The table below lists density, formation energy, mean nearest-neighbour distance and band gap for 15 crystals of four elements, calculated with r2SCAN+D3(BJ) in the unnamed plane-wave code.

| crystal | structure | density (g/cm³) | formation energy (eV/atom) | mean nearest-neighbour distance (Å) | band gap (eV) |
|---|---|---|---|---|---|
| MgSi2GeO7 | C2 | 3.934 | -2.710 | 1.675 | 5.056 |
| Na2TaNbO6 | R3 | 5.478 | -2.822 | 1.987 | 4.801 |
| Ca3NbVO8 | Cm | 3.665 | -3.111 | 1.886 | 3.969 |
| BaCaZr2O6 | P4/mmm | 5.308 | -3.545 | 2.230 | 3.831 |
| NaLaTi2O6 | P4/mmm | 5.077 | -3.369 | 2.076 | 2.431 |
| ScGaCu2O4 | P-3m1 | 5.435 | -2.031 | 1.883 | 1.447 |
| GaAg2BSe4 | I-4 | 5.886 | -0.322 | 2.256 | 1.415 |
| Ga3In3Te4Se2 | Cm | 5.300 | -0.478 | 2.612 | 0.897 |
| Ga12Te9Se2S | P31m | 5.244 | -0.466 | 2.514 | 0.764 |
| In2Bi2Te3S3 | Pm | 6.470 | -0.445 | 2.746 | 0.706 |
| GaHgSeS | P-6m2 | 5.947 | -0.311 | 2.450 | 0.212 |
| TaNbW2S8 | Cm | 6.646 | -1.132 | 2.418 | 0.000 |
| TiW2SnS8 | C2/m | 5.415 | -0.843 | 2.420 | 0.000 |
| ZnCuSn2O4 | P4/nmm | 6.259 | -1.128 | 2.028 | 0.000 |
| GaHgSbTe | R3m | 6.879 | -0.184 | 2.670 | 0.000 |

The highest density in the table belongs to GaHgSbTe (6.879 g/cm³), the lowest to Ca3NbVO8 (3.665 g/cm³). In most cases, the crystal with the larger band gap has the lower density. The tendency breaks for Na2TaNbO6 and Ga12Te9Se2S. Although the band gap of Na2TaNbO6 (4.801 eV) is larger than that of Ga12Te9Se2S (0.764 eV), the density of Na2TaNbO6 (5.478 g/cm³) is higher than that of Ga12Te9Se2S (5.244 g/cm³). 7 of the crystals contain oxygen. Their mean density is 5.022 g/cm³, compared with 5.973 g/cm³ for the rest.